## Computed lattice parameter a and elastic constant C13 of selected crystals of space group I-4m2

For this report I calculated the lattice parameter a and elastic constant C13 of 16 crystals of space group I-4m2, using PET-OMat-S+D3(BJ) in UPET, and the results are gathered in the table below.

```
crystal      a (Å)  C13 (GPa)
GaIn2P3     4.0511         54
MgZn2Te2Se  4.2630         39
ZnCd2Te3    4.4912         37
Cd5TeSe4    4.3920         42
Zn3TeSe2    4.1142         47
GaIn2As3    4.2160         45
In2BAs2P    3.8830         56
GaIn2N3     3.4138        115
Cs5SrCaP3   5.4173         11
AlIn4As5    4.2567         45
Cd2HgTe3    4.6258         34
GaIn2As2P   4.1625         49
MgCd2Te3    4.5985         34
Mg3TeSe2    4.3118         40
AlGa2SbAs2  4.1289         47
MgCd4TeS4   4.2307         49
```

On the whole, crystals with a larger lattice parameter a have a lower elastic constant C13, although the pattern is not perfect. One exception concerns Cd5TeSe4 and MgZn2Te2Se. The lattice parameter a is larger for Cd5TeSe4 (4.3920 Å) than for MgZn2Te2Se (4.2630 Å), while the elastic constant C13 of Cd5TeSe4, at 42 GPa, is higher than that of MgZn2Te2Se, at 39 GPa. Along GaIn2N3 115 GPa, GaIn2P3 54 GPa, GaIn2As3 45 GPa the elastic constant C13 drops with each step down the group.